Listed here are 6 crystals that contain nickel together with their elastic constant C13, Poisson's ratio and elastic constant C33. All values were obtained from PBEsol calculations carried out in the unnamed code.

| crystal | structure | C13 (GPa) | Poisson's ratio | C33 (GPa) |
|---|---|---|---|---|
| TaNi | P4/nmm | 181 | 0.3324 | 343.1 |
| TaNi2Si2 | I4/mmm | 172 | 0.3296 | 336.1 |
| NbNi2Si2 | I4/mmm | 164 | 0.3170 | 333.1 |
| Al3Ni2Rh | P4/mmm | 154 | 0.2912 | 242.6 |
| Al4CoNiRu2 | I4/mmm | 137 | 0.2638 | 333.1 |
| ZnBe6Ni | R-3m | 39 | 0.2610 | 327.5 |

The highest Poisson's ratio belongs to TaNi (0.3324), the lowest to ZnBe6Ni (0.2610). Here the elastic constant C13 and the Poisson's ratio place the crystals in an identical order.